## A table of distance to the site's neighbours and change in volume per atom for point defects in crystals that contain carbon

This table shows the distance to the site's neighbours and change in volume per atom of 17 point defects in crystals that contain carbon. None of the values is measured: all were calculated in SevenNet with SevenNet-l3i5.

| crystal | crystal structure | defect | mean distance to neighbours (Å) | change in volume (%) |
|---|---|---|---|---|
| Ti3SiC2 | P6_3/mmc | Ge-doped, cell of 48 atoms | 2.732 | 0.34 |
| La6In2CO | P4/mmm | Se-doped, cell of 40 atoms | 2.890 | 3.64 |
| TaNb2CN2 | P-6m2 | W-doped, cell of 24 atoms | 2.249 | −0.81 |
| Zr4MoC5 | R-3m | 6.67% Se | 2.602 | 3.88 |
| NbW2CN2 | P3m1 | Ta-doped, cell of 24 atoms | 2.305 | −0.22 |
| Nb3AlC2 | P6_3/mmc | 25% Ga | 3.005 | −0.08 |
| TaMoCN | P3m1 | Bi-doped, cell of 32 atoms | 2.450 | 3.02 |
| Hf2TiC3 | P2/m | 12.5% Sc | 2.358 | 0.07 |
| Hf2InC | P6_3/mmc | O-doped, cell of 32 atoms | 2.300 | −0.75 |
| ZrTaC2 | P4/mmm | Mn-doped, cell of 32 atoms | 2.257 | −0.86 |
| ZrSiC2 | R3m | N-doped, +3.6% biaxial strain in the (0001) plane, cell of 28 atoms | 1.828 | −0.88 |
| TaNb4CN4 | P-6m2 | S-doped, cell of 40 atoms | 2.390 | 1.72 |
| HfNbCN | P-6m2 | O-doped, cell of 32 atoms | 2.320 | −0.56 |
| ZnCO3 | R-3c | Na-doped, cell of 40 atoms | 2.329 | 2.21 |
| Hf5NbCN5 | P3m1 | Zr-doped, cell of 36 atoms | 2.346 | 0.56 |
| Ge2PbC3 | P3m1 | P-doped, cell of 24 atoms | 1.825 | −2.90 |
| TiCrC2 | R-3m | N-doped, cell of 28 atoms | 2.097 | −0.17 |

Crystals with a larger distance to the site's neighbours tend to have a larger change in volume per atom as well. The tendency is not without exceptions. Compare Nb3AlC2 with 25% Ga with Na-doped ZnCO3: the distance to the site's neighbours of Nb3AlC2 with 25% Ga, 3.005 Å, is larger than the 2.329 Å of Na-doped ZnCO3, and yet the change in volume per atom of Nb3AlC2 with 25% Ga, −0.08 %, is smaller than that of Na-doped ZnCO3, 2.21 %.

O-doped HfNbCN and Na-doped ZnCO3 have nearly the same distance to the site's neighbours (2.320 Å and 2.329 Å), but clearly different changes in volume per atom: −0.56 % and 2.21 %. The distance to the site's neighbours of Nb3AlC2 with 25% Ga, 3.005 Å, is the largest in the table, while that of P-doped Ge2PbC3, 1.825 Å, is the smallest.